For 9 films that contain zirconium, the mean nearest-neighbour distance and surface energy given below were computed with UPET at the PET-OMat-S level.

| crystal | crystal structure | film | mean nearest-neighbour distance (Å) | surface energy (J/m²) |
|---|---|---|---|---|
| ZrMn2(10-10) | P6_3/mmc | 12.6 Å | 2.5646 | 2.114 |
| ZrTiN2(100) | Pmmn | 9.3 Å | 2.0877 | 2.092 |
| ZrCuSiP(100) | P4/nmm | 5.3 Å | 2.4456 | 1.773 |
| Zr2Al(11-20) | P6_3/mmc | 9.7 Å | 2.8640 | 1.540 |
| ZrN(10-10) | NiAs type | 8.3 Å | 2.2413 | 1.507 |
| Zr5HfN6(100) | C2/m | 20.7 Å | 2.2574 | 1.227 |
| ZrHf4N5(010) | Immm | 9.0 Å | 2.1975 | 1.117 |
| ZrSiC2(10-10) | P6_3mc | 8.5 Å | 1.9323 | 0.908 |
| ZrTiO4(100) | I-4m2 | 7.8 Å | 1.9198 | 0.600 |

The highest surface energy in the table, 2.114 J/m², belongs to ZrMn2(10-10), and the lowest, 0.600 J/m², to ZrTiO4(100). In general, the surface energy is higher where the mean nearest-neighbour distance is larger, although the relation is not strict. This tendency is not without exceptions. Although Zr5HfN6(100) has the larger mean nearest-neighbour distance (2.2574 Å against 2.0877 Å for ZrTiN2(100)), its surface energy of 1.227 J/m² is lower than that of ZrTiN2(100), 2.092 J/m².